## Calculated maximum shift of a host atom and defect formation energy of point defects in crystals that contain lead

The following table gives maximum shift of a host atom and defect formation energy for each of 9 point defects in crystals that contain lead, as calculated at the PET-OMAD-S level in UPET.

| crystal | crystal structure | defect | max. shift of a host atom (Å) | defect formation energy (eV) |
|---|---|---|---|---|
| TiSnPb2O6 | P4mm | Sn-on-Ti antisite, cell of 40 atoms | 0.15 | 4.9 |
| Pb6SeS5 | P2/m | S vacancy (site 3 of 3), cell of 23 atoms | 0.12 | 2.2 |
| Pb3Se2S | Immm | Se vacancy, cell of 29 atoms | 0.15 | 2.2 |
| Pb7SeS6 | C2/m | Pb vacancy (site 4 of 4), cell of 27 atoms | 0.16 | 1.9 |
| Li3Pb | Fm-3m | Li-on-Pb antisite, cell of 32 atoms | 0.14 | 1.4 |
| SnPb2SeS2 | P3m1 | Pb vacancy (next to 3 S and 3 Se), cell of 23 atoms | 0.26 | 1.2 |
| SnPbTeSe | R3m | Pb vacancy, cell of 27 atoms | 0.17 | 1.1 |
| SiGe2Pb | R3m | Pb vacancy, cell of 27 atoms | 0.81 | 0.5 |
| SiPbC2 | R3m | Si-on-Pb antisite, −1% biaxial strain in the (0001) plane, cell of 28 atoms | 0.32 | -3.9 |

There is a general tendency for the maximum shift of a host atom to be smaller in crystals whose defect formation energy is higher. An exception is found in the Sn-on-Ti antisite in TiSnPb2O6 and the S vacancy in Pb6SeS5. The defect formation energy is 4.9 eV for the Sn-on-Ti antisite in TiSnPb2O6 and 2.2 eV for the S vacancy in Pb6SeS5, so the Sn-on-Ti antisite in TiSnPb2O6 has the higher defect formation energy, while its maximum shift of a host atom, 0.15 Å, is larger than that of the S vacancy in Pb6SeS5, 0.12 Å. The defects are treated as neutral. Atoms added or removed are exchanged with the pure elements, and the energies are given on that basis.